# Calculated change in volume per atom and distance to the site's neighbours of carbon-doped crystals

I calculated change in volume per atom and distance to the site's neighbours for 10 carbon-doped crystals with PET-OMat-S, using UPET. The results are collected in the table below.

| crystal | crystal structure | defect | change in volume (%) | mean distance to neighbours (Å) |
|---|---|---|---|---|
| Al3Ga3PN5 | P3m1 | C-doped, cell of 36 atoms | 0.6 | 1.948 |
| ZrWN2 | P-6m2 | C-doped, cell of 32 atoms | 0.3 | 2.162 |
| MoN | P6_3mc | C-doped, cell of 32 atoms | 0.2 | 2.173 |
| GaAl3N4 | P3m1 | C-doped, +3% biaxial strain in the (0001) plane, cell of 32 atoms | 0.2 | 1.947 |
| TaWN2 | Pmm2 | C-doped, cell of 32 atoms | 0.1 | 2.212 |
| Al2AsN | P3m1 | C-doped, cell of 36 atoms | -0.2 | 2.028 |
| InAs | wurtzite | C-doped, −2% biaxial strain in the (0001) plane, cell of 36 atoms | -1.6 | 2.232 |
| Si | diamond | C-doped, cell of 54 atoms | -2.2 | 2.039 |
| Al3As2P | Imm2 | C-doped, cell of 30 atoms | -3.4 | 2.008 |
| Si4GeSn3 | P-43m | C-doped, cell of 32 atoms | -4.3 | 2.014 |

The largest value of distance to the site's neighbours in this set, 2.232 Å, is that of C-doped InAs. The smallest, 1.947 Å, is that of C-doped GaAl3N4. No clear connection between the distance to the site's neighbours and the change in volume per atom shows up in these results. Although the distance to the site's neighbours of C-doped Al2AsN (2.028 Å) is close to that of C-doped Si (2.039 Å), their changes in volume per atom differ clearly, at -0.2 % and -2.2 %.